The table lists 15 crystals of three elements with their effective electron mass and mean nearest-neighbour distance, calculated with GFN1-xTB in tblite 0.8.0. Values of mean atomic mass follow directly from the chemical formula.

| crystal | mean atomic mass (u) | electron mass (mₑ) | mean nearest-neighbour distance (Å) |
|---|---|---|---|
| Si3PbC4 (Amm2) | 42 | 0.38 | 1.9562 |
| B5As4P (R3m) | 38 | 0.38 | 2.0212 |
| Si4SnC5 (Cm) | 29 | 0.43 | 1.9248 |
| Si5CN8 (R-3m) | 19 | 0.52 | 1.8181 |
| W4Se3S5 (Pm) | 94 | 0.59 | 2.4406 |
| B4P3N (Pmm2) | 19 | 0.67 | 1.7953 |
| W4Se5S3 (P3m1) | 102 | 0.77 | 2.4762 |
| Si4PbC5 (P3m1) | 38 | 0.85 | 1.9415 |
| B2PN (Ima2) | 17 | 0.88 | 1.7092 |
| W3MoS8 (P-6m2) | 75 | 0.89 | 2.4238 |
| Si2PbN4 (Pm) | 46 | 1.01 | 1.8363 |
| WMo3Se8 (Imm2) | 92 | 1.07 | 2.5589 |
| B6AsN5 (P31m) | 17 | 1.78 | 1.6273 |
| TiSi3C4 (Amm2) | 23 | 2.41 | 1.9257 |
| HfSi4C5 (R3m) | 35 | 3.98 | 1.9520 |

The mean nearest-neighbour distance and the mean atomic mass tend to increase together. HfSi4C5 and Si2PbN4 run against this. HfSi4C5 has the larger mean nearest-neighbour distance (1.9520 Å against 1.8363 Å), but its mean atomic mass, 35 u, is lower than the 46 u of Si2PbN4. The mean nearest-neighbour distance ranges from 1.6273 Å for B6AsN5 to 2.5589 Å for WMo3Se8.